Crystals that contain arsenic compared by band gap, density and mean nearest-neighbour distance

The 11 crystals that contain arsenic in the table below are compared by their band gap, density and mean nearest-neighbour distance. Every entry is a calculated value, obtained with r2SCAN as implemented in VASP 6.6.1.

```
crystal	structure	band gap (eV)	density (g/cm³)	mean nearest-neighbour distance (Å)
TaRuAs	half-Heusler	0.86	11.31	2.57
Ni2BiAs	P-6m2	0.00	9.97	2.48
Cu2As	P4/nmm	0.00	7.99	2.46
TaNb5As3P3	Cm	0.00	7.98	2.56
Zn2SnPbSb2As2	Ama2	0.00	6.08	2.57
Ga3InSb3As	Amm2	0.00	5.48	2.62
AlIn2SbAs2	I-4m2	0.45	5.14	2.60
AlGaIn2As4	Amm2	0.59	5.09	2.51
B2AsP	R3m	1.23	4.18	1.99
Cs2KAsI6	Fm-3m	2.37	3.99	3.21
MgSiAs2	I-42d	1.52	3.59	2.42
```

As a rule, though not without exceptions, the band gap falls as the density rises. One departure from the rule concerns TaRuAs and Ga3InSb3As. Although TaRuAs has the higher density (11.31 g/cm³, compared with 5.48 g/cm³), its band gap of 0.86 eV is larger than the 0.00 eV of Ga3InSb3As.